The table holds 12 point defects in crystals that contain calcium. It lists their maximum atomic spin moment and gap between filled and empty levels. GPAW was used to compute these with HSE06@PBE. All structures had been relaxed with PBE before this step.

<table>
<tr><th>crystal</th><th>crystal structure</th><th>defect</th><th>max. spin moment of an atom (μB)</th><th>gap between filled and empty levels (eV)</th></tr>
<tr><td>BaCaF4</td><td>R-3m</td><td>Lu-doped, cell of 24 atoms</td><td>0.032</td><td>0.65</td></tr>
<tr><td>Ca2NF</td><td>R-3m</td><td>Ca vacancy, cell of 27 atoms</td><td>0.175</td><td>1.02</td></tr>
<tr><td>Ca3PbF8</td><td>P4/mmm</td><td>F interstitial, cell of 25 atoms</td><td>0.282</td><td>1.05</td></tr>
<tr><td>CaS</td><td>R-3m</td><td>P-doped, +1.2% biaxial strain in the (111) plane, cell of 32 atoms</td><td>0.243</td><td>1.08</td></tr>
<tr><td>CaClF</td><td>Pmmn</td><td>12.5% Se, +1.2% biaxial strain in the (100) plane</td><td>0.346</td><td>1.65</td></tr>
<tr><td>CaMoO4</td><td>I4_1/a</td><td>12.5% N</td><td>0.252</td><td>1.71</td></tr>
<tr><td>CaAlF5</td><td>C2/c</td><td>F vacancy (site 1 of 3), cell of 27 atoms</td><td>0.147</td><td>1.86</td></tr>
<tr><td>Rb2CaSnCl6</td><td>R3</td><td>Sr-doped, cell of 30 atoms</td><td>0.259</td><td>1.93</td></tr>
<tr><td>CaGa4O7</td><td>C2/c</td><td>Ga vacancy (site 2 of 2), cell of 23 atoms</td><td>0.459</td><td>2.05</td></tr>
<tr><td>Ca3SiO5</td><td>R3m</td><td>Na-doped, cell of 27 atoms</td><td>0.299</td><td>2.10</td></tr>
<tr><td>BaCaW2O8</td><td>I-4</td><td>Cl-doped, cell of 24 atoms</td><td>0.640</td><td>2.18</td></tr>
<tr><td>CaF2</td><td>Pnma</td><td>Ag-doped, cell of 24 atoms</td><td>0.554</td><td>2.36</td></tr>
</table>

Of all crystals here, Cl-doped BaCaW2O8 has the largest maximum atomic spin moment. Its value is 0.640 μB. The smallest maximum atomic spin moment is that of Lu-doped BaCaF4, at 0.032 μB. The maximum atomic spin moment mostly grows with the gap between filled and empty levels. A few crystals may break this pattern.

Compare the F vacancy in CaAlF5 with the F interstitial in Ca3PbF8. The gap between filled and empty levels is larger for the F vacancy in CaAlF5, at 1.86 eV against 1.05 eV. The maximum atomic spin moment of the F vacancy in CaAlF5, 0.147 μB, is nevertheless smaller than that of the F interstitial in Ca3PbF8, 0.282 μB. Compare also Sr-doped Rb2CaSnCl6 with CaClF with 12.5% Se. The gap between filled and empty levels is larger for Sr-doped Rb2CaSnCl6, at 1.93 eV against 1.65 eV. The maximum atomic spin moment does not follow. For Sr-doped Rb2CaSnCl6 it is 0.259 μB, and for CaClF with 12.5% Se it is 0.346 μB, so it is smaller for Sr-doped Rb2CaSnCl6. 4 crystals contain oxygen. Their mean maximum atomic spin moment is 0.412 μB. The mean for the others is 0.255 μB.